This table gathers calculated density and mean nearest-neighbour distance for 9 crystals that contain niobium. The calculations were done in SevenNet with SevenNet-0+D3(BJ). The mean atomic mass simply follows from each formula and does not come from the calculations.

| crystal | structure | density (g/cm³) | mean atomic mass (u) | mean nearest-neighbour distance (Å) |
|---|---|---|---|---|
| Mg2ScNbO6 | P4/mmm | 3.7 | 28.2 | 2.081 |
| CsNbF6 | R-3 | 3.8 | 42.5 | 2.087 |
| KNbO3 | cubic perovskite | 4.5 | 36.0 | 2.185 |
| YNbO4 | P2_1 | 5.6 | 41.0 | 2.037 |
| SrHfNb2O8 | Cm | 5.8 | 48.3 | 1.972 |
| Ba2NbAlO6 | Fm-3m | 6.3 | 49.1 | 2.155 |
| Y2TaNbO8 | P2 | 6.5 | 48.3 | 1.987 |
| HfNbO4 | C2/m | 6.6 | 55.9 | 1.977 |
| Nb2Co2SnPb | P-4m2 | 9.9 | 104.9 | 2.568 |

- On the whole, the mean atomic mass goes up with the density: where the density is higher, the mean atomic mass tends to be higher too.
- KNbO3 and CsNbF6 go against this. Although KNbO3 has the higher density of the two, 4.5 g/cm³ against 3.8 g/cm³, its mean atomic mass is lower, 36.0 u against 42.5 u.
- The comparison between CsNbF6 and KNbO3 is settled by volume. With 18.415 Å³ per atom against 13.145 Å³, the atoms of CsNbF6 are spread out enough that, despite their greater mass, its density ends up lower, since density is the mean atomic mass divided by the volume per atom.

A calculation of this type does not establish that a crystal can be made, and some of the crystals considered here exist only on paper.